This page gathers minimum direct gap and effective electron mass for 9 crystals of space group Amm2. None of these numbers are measured. They come from r2SCAN calculations run in VASP 6.6.1. The mean atomic mass column is not computed by the method. It is fixed by the formula of each crystal.

```json
[
  {"crystal": "MgCd3S4", "minimum direct gap (eV)": 1.984, "electron mass (mₑ)": 0.189, "mean atomic mass (u)": 61},
  {"crystal": "NaScHf2O6", "minimum direct gap (eV)": 4.119, "electron mass (mₑ)": 0.707, "mean atomic mass (u)": 52},
  {"crystal": "Al4As3P", "minimum direct gap (eV)": 1.761, "electron mass (mₑ)": 0.305, "mean atomic mass (u)": 45},
  {"crystal": "Sc2Al3GaN6", "minimum direct gap (eV)": 2.226, "electron mass (mₑ)": 0.444, "mean atomic mass (u)": 27},
  {"crystal": "Sc3Al2BN6", "minimum direct gap (eV)": 1.547, "electron mass (mₑ)": 0.777, "mean atomic mass (u)": 24},
  {"crystal": "Ca8Bi3SbO2", "minimum direct gap (eV)": 1.506, "electron mass (mₑ)": 0.240, "mean atomic mass (u)": 79},
  {"crystal": "TaPb2BiO6", "minimum direct gap (eV)": 2.244, "electron mass (mₑ)": 0.555, "mean atomic mass (u)": 90},
  {"crystal": "MgCd3Te4", "minimum direct gap (eV)": 1.515, "electron mass (mₑ)": 0.117, "mean atomic mass (u)": 109},
  {"crystal": "MgCd3Se4", "minimum direct gap (eV)": 1.446, "electron mass (mₑ)": 0.128, "mean atomic mass (u)": 85}
]
```

The effective electron mass ranges from 0.117 mₑ for MgCd3Te4 up to 0.777 mₑ for Sc3Al2BN6. If you compare pairs of crystals, the one with the higher mean atomic mass mostly has the smaller effective electron mass. The tendency does not hold for TaPb2BiO6 and MgCd3S4. The mean atomic mass of TaPb2BiO6 is 90 u and that of MgCd3S4 is 61 u, but the effective electron mass of TaPb2BiO6 (0.555 mₑ) is larger than that of MgCd3S4 (0.189 mₑ). The mean effective electron mass is 0.643 mₑ for the 3 crystals that contain scandium and 0.256 mₑ for all others.